Each row of the table below is one of 14 films that contain niobium. The columns give the mean nearest-neighbour distance and surface energy, which we calculated with PET-OMAD-S in UPET.

```
crystal,crystal structure,film,mean nearest-neighbour distance (Å),surface energy (J/m²)
TaNbC(11-20),P3m1,7.8 Å,2.114,3.3
ZrNbCN(11-20),P3m1,9.4 Å,2.141,3.0
TaNbP2(010),Imm2,5.0 Å,2.450,2.9
Ta5Nb(100),P2/m,8.5 Å,2.700,2.7
NbAlRu2(110),Heusler,6.5 Å,2.601,2.7
ScNbSi2(010),Pmc2_1,5.2 Å,2.514,1.9
Ta2NbC3(100),C2/m,13.3 Å,2.164,1.6
Nb4N3(100),I4/mmm,4.4 Å,2.127,1.5
Ti2NbN3(001),I4/mmm,19.2 Å,2.093,1.3
Nb2TeC(100),Imm2,8.0 Å,2.302,1.2
TiNbGe2(010),Cmmm,7.0 Å,2.599,1.2
NbSb2(110),C2/m,10.0 Å,2.822,1.1
TaNbO5(010),P2_1/m,5.7 Å,1.869,0.7
TaNbSe8(100),P422,6.0 Å,2.441,0.1
```

The mean nearest-neighbour distance was largest for NbSb2(110) at 2.822 Å and smallest for TaNbO5(010) at 1.869 Å. We also compared the surface energy with the mean nearest-neighbour distance, but in this table the two showed no clear relation.